This table gives calculated values of the density of states near the Fermi level, surface energy and work function for 9 films that contain titanium, with every calculation done in the unnamed plane-wave code at the r2SCAN level.

```
crystal          crystal structure    film  DOS within 0.2 eV of the Fermi level (states/eV per atom)  surface energy (J/m²)  work function (eV)
TiCu(001)                   P4/nmm  11.8 Å                                                      1.030                  2.708               4.253
Ti2AlGa(110)                  Pmmm   9.3 Å                                                      0.960                  1.798               4.340
Ti2GaC(11-20)             P6_3/mmc   7.6 Å                                                      0.725                  2.522               3.072
Ti2NiIrGe2(100)             Pmn2_1   5.8 Å                                                      0.566                  2.181               4.582
TiTaAlC(11-20)               P-3m1   7.7 Å                                                      0.539                  2.798               3.520
TiSi2(001)                    Fddd  17.0 Å                                                      0.467                  2.016               3.617
TiTaCN(11-20)                  R3m   4.6 Å                                                      0.451                  3.329               3.812
TiVGe4(110)                   F222   8.5 Å                                                      0.431                  1.494               4.037
TiB2(10-11)                 P6/mmm   8.1 Å                                                      0.220                  3.227               4.584
```

At 4.584 eV, the work function of TiB2(10-11) is the largest in the table, whereas Ti2GaC(11-20) has the smallest work function, with 3.072 eV. In this table, the work function and the density of states near the Fermi level do not seem to be related in any clear way. Among the 3 crystals that contain carbon, the work function averages 3.468 eV, whereas the other crystals average 4.236 eV. Ti2NiIrGe2(100) and TiB2(10-11) have nearly the same work function (4.582 eV and 4.584 eV), but their density of states near the Fermi level differs clearly, being 0.566 states/eV per atom for Ti2NiIrGe2(100) and 0.220 states/eV per atom for TiB2(10-11).